### Calculated density of states near the Fermi level and distance to the site's neighbours for chromium-doped crystals

The table lists the density of states near the Fermi level and distance to the site's neighbours of 13 chromium-doped crystals. We calculate all values with PBE in VASP 6.6.1.

| crystal | crystal structure | defect | DOS within 0.4 eV of the Fermi level (states/eV per atom) | mean distance to neighbours (Å) |
|---|---|---|---|---|
| NiO | rock salt | Cr-doped, cell of 32 atoms | 0.499 | 2.038 |
| TiNbCo4 | F-43m | Cr-doped, cell of 24 atoms | 1.511 | 2.763 |
| In2FeS4 | spinel | Cr-doped, cell of 28 atoms | 0.443 | 2.388 |
| ZrV2 | cubic Laves | Cr-doped, cell of 24 atoms | 1.708 | 2.498 |
| AlNi | CsCl type | Cr-doped, cell of 32 atoms | 0.469 | 2.529 |
| FeNi3 | Cu3Au type | Cr-doped, cell of 32 atoms | 0.934 | 2.517 |
| Nb3B2 | P4/mbm | Cr-doped, cell of 30 atoms | 0.331 | 2.424 |
| WSiC2 | R3m | Cr-doped, cell of 28 atoms | 0.414 | 2.017 |
| MoSiC2 | P3m1 | Cr-doped, cell of 32 atoms | 0.396 | 1.944 |
| FeNiSi4 | R-3m | Cr-doped, cell of 24 atoms | 0.407 | 2.410 |
| Mo | bcc | Cr-doped, cell of 32 atoms | 0.672 | 2.708 |
| TaSiC2 | P6_3mc | Cr-doped, cell of 32 atoms | 0.354 | 2.007 |
| FePd | R-3m | Cr-doped, cell of 32 atoms | 1.055 | 2.740 |

- Cr-doped ZrV2 has the highest density of states near the Fermi level in the table (1.708 states/eV per atom), and Cr-doped Nb3B2 has the lowest density of states near the Fermi level (0.331 states/eV per atom).
- Most crystals follow one pattern here: the higher the density of states near the Fermi level, the larger the distance to the site's neighbours.
- Compared with Cr-doped Nb3B2, Cr-doped WSiC2 goes against the trend. It has a higher density of states near the Fermi level, 0.414 states/eV per atom instead of 0.331 states/eV per atom, and still its distance to the site's neighbours of 2.017 Å is smaller than the 2.424 Å of Cr-doped Nb3B2.
- Averaged over the 4 crystals that contain silicon, the density of states near the Fermi level is 0.393 states/eV per atom. For the remaining crystals, the mean is 0.847 states/eV per atom.